# Calculated electron affinity and surface energy, films that contain sulfur

The table lists electron affinity and surface energy for 10 films that contain sulfur. We compute all values with HSE06 in VASP.

```
crystal            crystal structure    film  electron affinity (eV)  surface energy (J/m²)
MgS(11-20)                  wurtzite   6.0 Å                    2.58                   0.61
K2S3(100)                     Cmc2_1  10.8 Å                    2.72                   0.23
SrS3(100)                       Aea2   6.7 Å                    3.03                   0.26
SrAlGaS4(101)                 P4/nbm   9.2 Å                    3.10                   0.68
MgZn3Cd2S6(10-10)               P31m   5.9 Å                    3.28                   0.40
Ag2GeTeS2(100)                  Imm2   4.1 Å                    3.49                   0.19
Sc2TeS2(010)                    Immm  12.6 Å                    3.89                   0.37
ZnAlPS(11-20)                    R3m   5.7 Å                    4.18                   0.77
SnS2(110)                      I-42d   8.1 Å                    4.54                   0.56
In2S3(11-20)                    R-3c   6.6 Å                    4.95                   0.42
```

We find no clear link between the surface energy and the electron affinity for these crystals. The surface energy spans from 0.19 J/m² for Ag2GeTeS2(100) to 0.77 J/m² for ZnAlPS(11-20).